Calculations with PBEsol in the unnamed code give the effective electron mass, density, minimum direct gap and formation energy of the 7 crystals of space group R3m collected in the table.

\begin{tabular}{lrrrr}
\hline
crystal & electron mass (mₑ) & density (g/cm³) & minimum direct gap (eV) & formation energy (eV/atom) \\
\hline
LuYO2F2 & 1.37 & 7.344 & 5.077 & -3.89 \\
KNaNb2O6 & 0.67 & 4.529 & 2.216 & -2.57 \\
ZnSiN2 & 0.23 & 4.837 & 0.718 & -0.60 \\
Mg2Zn2CdS5 & 0.19 & 3.478 & 1.708 & -1.01 \\
Si7Ge3 & 0.26 & 3.316 & 1.082 & 0.01 \\
Si4SnC5 & 0.30 & 4.242 & 1.967 & 0.04 \\
BaCaTi2O6 & 0.94 & 5.055 & 2.312 & -3.19 \\
\hline
\end{tabular}

Looking down the column for formation energy, we find the highest value for Si4SnC5 (0.04 eV/atom) and the lowest for LuYO2F2 (-3.89 eV/atom). As a rule, though not always, the crystals whose minimum direct gap is larger are those whose formation energy is lower. An exception is Si4SnC5: its minimum direct gap is larger than that of ZnSiN2 (1.967 eV against 0.718 eV), yet its formation energy is higher (0.04 eV/atom against -0.60 eV/atom). The 3 crystals that contain oxygen have a mean formation energy of -3.22 eV/atom, the others one of -0.39 eV/atom. The calculations leave open whether each of these crystals can be made, and some of them have so far existed only on paper.